Below are 15 crystals that contain cadmium with their longitudinal speed of sound, elastic constant C12, elastic constant C11 and Young's modulus, as calculated using UPET with PET-MAD-S 1.6.

\begin{tabular}{lrrrrr}
\hline
crystal & structure & longitudinal speed of sound (km/s) & C12 (GPa) & C11 (GPa) & Young's modulus (GPa) \\
\hline
CdIrSi3 & I4mm & 4.645 & 119.9 & 150.02 & 99.59 \\
Cd3Pd & Cu3Au type & 3.430 & 74.2 & 105.50 & 65.07 \\
SrCdF4 & R-3m & 5.006 & 72.6 & 126.15 & 83.15 \\
MgCd4S5 & I-4 & 4.386 & 48.8 & 77.34 & 44.07 \\
Ba3CdF8 & Pm-3m & 4.280 & 46.3 & 107.79 & 58.28 \\
Cd2C & antifluorite & 4.324 & 45.6 & 198.46 & 102.97 \\
CsCdF3 & cubic perovskite & 4.174 & 39.9 & 106.58 & 70.14 \\
Cd3SeS2 & I-4m2 & 3.889 & 36.5 & 81.79 & 40.43 \\
CdZnS2 & P-4m2 & 4.647 & 36.0 & 103.17 & 61.48 \\
Zn3CdTe4 & P-43m & 3.546 & 35.9 & 61.46 & 52.48 \\
Cd4Te2SeS & P3m1 & 3.413 & 35.3 & 65.15 & 39.89 \\
BaCd2P2 & P-3m1 & 4.179 & 28.7 & 101.57 & 78.74 \\
ZnCd2Se3 & I-4m2 & 3.778 & 27.5 & 81.83 & 52.46 \\
NaCd3 & Cu3Au type & 2.758 & 26.9 & 46.91 & 33.05 \\
Cs2CdPbF6 & Fm-3m & 3.723 & 25.9 & 103.04 & 57.02 \\
\hline
\end{tabular}

At the top of the Young's modulus range sits Cd2C with 102.97 GPa. At the bottom is NaCd3 with 33.05 GPa. By and large, Young's modulus increases along with elastic constant C11 across these crystals. One exception: Ba3CdF8 has the higher elastic constant C11 (107.79 GPa against 101.57 GPa for BaCd2P2), yet its Young's modulus (58.28 GPa) is lower than that of BaCd2P2 (78.74 GPa). For the 3 entries that contain selenium, the mean Young's modulus comes to 44.26 GPa. For the rest it is 67.17 GPa.